We calculated the minimum direct gaps of 16 crystals that contain tellurium with PBEsol, using CP2K 2026.2. The table collects the results. All structures were first relaxed with PBE. The calculations here then started from them. Unlike the other columns, the mean atomic mass is taken from the formula alone.

```json
[
  {"crystal": "NaTeH6O6F (R3)", "minimum direct gap (eV)": 3.466, "mean atomic mass (u)": 18.11},
  {"crystal": "Li6TeO6 (R-3)", "minimum direct gap (eV)": 3.169, "mean atomic mass (u)": 20.40},
  {"crystal": "MgPb2TeO6 (Fm-3m)", "minimum direct gap (eV)": 2.083, "mean atomic mass (u)": 66.23},
  {"crystal": "W2TeO9 (Cmmm)", "minimum direct gap (eV)": 1.417, "mean atomic mass (u)": 53.27},
  {"crystal": "LiInTe2 (I-42d)", "minimum direct gap (eV)": 1.287, "mean atomic mass (u)": 94.24},
  {"crystal": "Ca2TiTeO6 (C2/m)", "minimum direct gap (eV)": 1.203, "mean atomic mass (u)": 35.16},
  {"crystal": "Mo2TeSO12 (I4mm)", "minimum direct gap (eV)": 1.124, "mean atomic mass (u)": 33.97},
  {"crystal": "Zn2HgPbTe4 (Cm)", "minimum direct gap (eV)": 1.116, "mean atomic mass (u)": 131.12},
  {"crystal": "WMo2TeO12 (I4mm)", "minimum direct gap (eV)": 0.805, "mean atomic mass (u)": 43.46},
  {"crystal": "ZnTeO4 (P2/c)", "minimum direct gap (eV)": 0.701, "mean atomic mass (u)": 42.83},
  {"crystal": "TeSe (C2)", "minimum direct gap (eV)": 0.464, "mean atomic mass (u)": 103.29},
  {"crystal": "Cd6Te5Se (P31m)", "minimum direct gap (eV)": 0.382, "mean atomic mass (u)": 115.95},
  {"crystal": "Sc2GeTe3Se (Imm2)", "minimum direct gap (eV)": 0.228, "mean atomic mass (u)": 89.19},
  {"crystal": "GeSnTe2 (R-3m)", "minimum direct gap (eV)": 0.171, "mean atomic mass (u)": 111.63},
  {"crystal": "Zn2CdHgTe4 (P-42m)", "minimum direct gap (eV)": 0.168, "mean atomic mass (u)": 119.27},
  {"crystal": "Zn2CdHgTe4 (Cm)", "minimum direct gap (eV)": 0.160, "mean atomic mass (u)": 119.27}
]
```

Crystals with a higher mean atomic mass mostly have a smaller minimum direct gap. Compare LiInTe2 and ZnTeO4. The mean atomic mass of LiInTe2 is higher, 94.24 u against 42.83 u, but its minimum direct gap is larger: 1.287 eV against 0.701 eV.

Zn2HgPbTe4 and Sc2GeTe3Se also break the tendency. Zn2HgPbTe4 has the higher mean atomic mass of the two, 131.12 u against 89.19 u, while its minimum direct gap of 1.116 eV is larger than the 0.228 eV of Sc2GeTe3Se. The minimum direct gap ranges from 0.160 eV for Zn2CdHgTe4 (Cm) up to 3.466 eV for NaTeH6O6F. If we group by whether the crystals contain oxygen, the 8 that do average 1.746 eV in minimum direct gap, and the others 0.497 eV.